Below are 10 films with (001) faces. For each one, LAMMPS calculations at the EAM level give the surface energy and mean nearest-neighbour distance shown.

| crystal | crystal structure | film | surface energy (J/m²) | mean nearest-neighbour distance (Å) |
|---|---|---|---|---|
| Fe4Co(001) | I4/mmm | 14.1 Å | 1.66 | 2.4628 |
| FeCo2(001) | I4/mmm | 21.3 Å | 2.00 | 2.4953 |
| W(001) | bcc | 6.4 Å | 2.71 | 2.6947 |
| Ta2Mo5(001) | I4/mmm | 11.1 Å | 2.33 | 2.7556 |
| Al3Ag(001) | C2/m | 9.9 Å | 1.08 | 2.7584 |
| Ta6Mo(001) | C2/m | 14.5 Å | 2.43 | 2.7859 |
| AgAu4(001) | Immm | 14.7 Å | 1.22 | 2.7877 |
| TiAl2(001) | I4_1/amd | 12.1 Å | 1.09 | 2.8159 |
| Au(001) | fcc | 12.5 Å | 0.92 | 2.8253 |
| Mg2Ag5(001) | C2/m | 13.2 Å | 0.91 | 2.8332 |

The mean nearest-neighbour distance and the surface energy mostly move in opposite directions: where the mean nearest-neighbour distance is larger, the surface energy is usually lower. The tendency breaks for Ta6Mo(001) and Fe4Co(001). With 2.7859 Å against 2.4628 Å, the mean nearest-neighbour distance of Ta6Mo(001) is larger, yet its surface energy (2.43 J/m²) is higher than that of Fe4Co(001) (1.66 J/m²). With mean nearest-neighbour distances of 2.7859 Å and 2.7877 Å, Ta6Mo(001) and AgAu4(001) are close in mean nearest-neighbour distance, yet their surface energies (2.43 J/m² against 1.22 J/m²) are clearly apart.